**Density, volume per atom and bulk modulus computed for crystals that contain nitrogen**

For 13 crystals that contain nitrogen we compute the density, volume per atom and bulk modulus with SevenNet-l3i5, using SevenNet, and collect the results in the table below.

```
crystal    structure  density (g/cm³)  volume per atom (Å³)  bulk modulus (GPa)
In4AsP2N         R3m            5.225                24.237                  61
MgZnCd4N4     P4/nmm            6.385                15.483                  84
Sc2AlGaN4         Pm            3.935                12.800                 148
Y2Sc2AlN5        R3m            4.957                12.218                 179
YSc6AlN8          Pm            4.432                11.655                 190
Sc3In2N5      I4/mmm            5.946                12.135                 191
YSc4AlN6          C2            4.494                11.693                 198
HfMo4N5         C2/m            9.655                10.876                 228
Ti2Nb3WN6       P3m1            8.477                10.485                 239
HfWMo2N4        C2/m           11.855                10.685                 247
Zr2TaC2N       P-3m1            9.117                12.186                 253
Ti2NbMoN4       P3m1            6.726                10.512                 284
TaWCN           Pmm2           15.166                10.697                 308
```

TaWCN shows the highest density in the table (15.166 g/cm³), while Sc2AlGaN4 shows the lowest (3.935 g/cm³). The table shows a general tendency for the density to rise as the bulk modulus rises. YSc4AlN6 and MgZnCd4N4 depart from the trend. With a bulk modulus of 198 GPa, YSc4AlN6 exceeds MgZnCd4N4 (84 GPa), yet the density of YSc4AlN6, 4.494 g/cm³, is lower than that of MgZnCd4N4, 6.385 g/cm³. For the 3 crystals that contain tungsten, the density averages 11.833 g/cm³. The remaining crystals average 6.087 g/cm³.